### Calculated minimum direct gaps for crystals of space group R3m

The workflow computed minimum direct gaps for 8 crystals of space group R3m. It used r2SCAN+rVV10 as the method and VASP 6.6.1 as the program. The results are collected in the following table. The structures used here come from a prior relaxation with PBE+D3(BJ). Mean atomic masses are taken from the chemical formulas. They are not outputs of the calculations.

\begin{tabular}{lrr}
\hline
crystal & minimum direct gap (eV) & mean atomic mass (u) \\
\hline
InTe & 0.619 & 121 \\
ScSb3Te4Se2 & 0.439 & 108 \\
Sc3BiTe4Se2 & 0.834 & 101 \\
CuBiAsCl & 0.887 & 96 \\
MoSe2 & 1.646 & 85 \\
ZrHfN2Cl2 & 2.614 & 61 \\
YVBr2N2 & 1.385 & 55 \\
BeGeS3 & 1.369 & 36 \\
\hline
\end{tabular}

The data show an inverse tendency. A larger minimum direct gap generally comes with a lower mean atomic mass. Compare MoSe2 with BeGeS3. The minimum direct gap is 1.646 eV for MoSe2 and 1.369 eV for BeGeS3, so it is larger for MoSe2. The mean atomic mass is 85 u for MoSe2 and 36 u for BeGeS3, which is higher for MoSe2. Of all crystals in the table, ZrHfN2Cl2 has the largest minimum direct gap, with 2.614 eV. ScSb3Te4Se2 has the smallest, with 0.439 eV.

Not all of these crystals are known to be makeable. Some exist only on paper, and calculations of this kind do not settle the question.